## Lattice parameter a and density of crystals of space group P4mm that contain ruthenium

Here you find calculated lattice parameter a and density for 10 crystals of space group P4mm that contain ruthenium. The method is PBEsol, and the program is GPAW 26.7.0.

```
crystal      a (Å)  density (g/cm³)
RuWMoO9       3.76              5.4
RuSbO3        4.03              7.3
Al6CoRhRu4    4.18              7.8
Ti2Al3AgRu4   3.04              8.1
Ti2Al3RhRu4   3.02              8.3
TiGaNiRu      3.06              8.7
RuWSi3Ge      3.24              9.0
Ti2Al3IrRu4   3.02              9.4
TaAlCoRu      3.07             11.2
Co2Ni2Pt3Ru   2.64             15.2
```

The density spans from 5.4 g/cm³ for RuWMoO9 to 15.2 g/cm³ for Co2Ni2Pt3Ru. Crystals with a larger lattice parameter a tend to have a lower density.

Take TaAlCoRu and Ti2Al3RhRu4. The lattice parameter a of TaAlCoRu is larger (3.07 Å vs. 3.02 Å), but its density is higher (11.2 g/cm³ vs. 8.3 g/cm³). This goes against the trend. Of the crystals listed, 3 contain cobalt. Their density averages 11.4 g/cm³, against 8.0 g/cm³ for the others.